**Calculated density of states near the Fermi level and work function for films with (010) faces**

The table below lists density of states near the Fermi level and work function for 11 films with (010) faces, calculated with optB86b-vdW in VASP 6.6.1. Before these calculations, the structures were relaxed with PBE, which is not the method used here.

| crystal | crystal structure | film | DOS within 0.2 eV of the Fermi level (states/eV per atom) | work function (eV) |
|---|---|---|---|---|
| HfMo(010) | Cmmm | 7.4 Å | 1.29 | 4.435 |
| TiTaSiGe(010) | Cm | 7.1 Å | 0.80 | 4.436 |
| Ba3Al2Si2(010) | – | 10 Å, Ba at the surface | 0.74 | 2.940 |
| Ba5LaAl4Si4(010) | – | 10 Å, La at the surface | 0.73 | 3.171 |
| TaVP2(010) | Imm2 | 9.9 Å | 0.61 | 4.933 |
| TiPtSi2(010) | Pmc2_1 | 19.9 Å | 0.57 | 4.878 |
| InSb(010) | Pmmn | 15.2 Å | 0.55 | 4.440 |
| GeSn(010) | Fmmm | 10.9 Å | 0.52 | 4.351 |
| PdSe2(010) | Pa-3 | 12.5 Å | 0.46 | 5.105 |
| ZrTiN2(010) | Pmmn | 8.9 Å | 0.46 | 2.689 |
| Ni2SiGe(010) | P2_1/m | 6.8 Å | 0.45 | 4.783 |

A plot of the work function against the density of states near the Fermi level for these crystals would show no clear trend. Among these crystals the density of states near the Fermi level is highest for HfMo(010) (1.29 states/eV per atom) and lowest for Ni2SiGe(010) (0.45 states/eV per atom).